The following table summarizes the surface energy and mean nearest-neighbour distance of 9 films that contain nickel, as calculated with UPET at the PET-OMat-S level.

```
crystal	crystal structure	film	surface energy (J/m²)	mean nearest-neighbour distance (Å)
NiCu(11-20)	WC type	6.2 Å	2.09	2.409
Ta2Ni(101)	I4/mcm	7.7 Å	2.65	2.527
ThNi(100)	Pnma	6.9 Å	1.39	2.721
Ti2NiIrGe2(100)	Pmn2_1	5.8 Å	1.89	2.476
NiPdSiGe(100)	Pmn2_1	5.2 Å	1.17	2.338
Al2CoNi(100)	Pmma	6.1 Å	1.71	2.438
TiAl3Ni2(10-10)	P-3m1	4.8 Å	1.43	2.433
Co3Ni2(001)	C2/m	3.9 Å	2.61	2.370
NiPd(10-10)	R-3m	3.8 Å	1.69	2.481
```

Among the crystals considered, ThNi(100) has the largest mean nearest-neighbour distance, at 2.721 Å, while the smallest mean nearest-neighbour distance, 2.338 Å, is obtained for NiPdSiGe(100). When the mean nearest-neighbour distance is compared with the surface energy, no clear pattern emerges.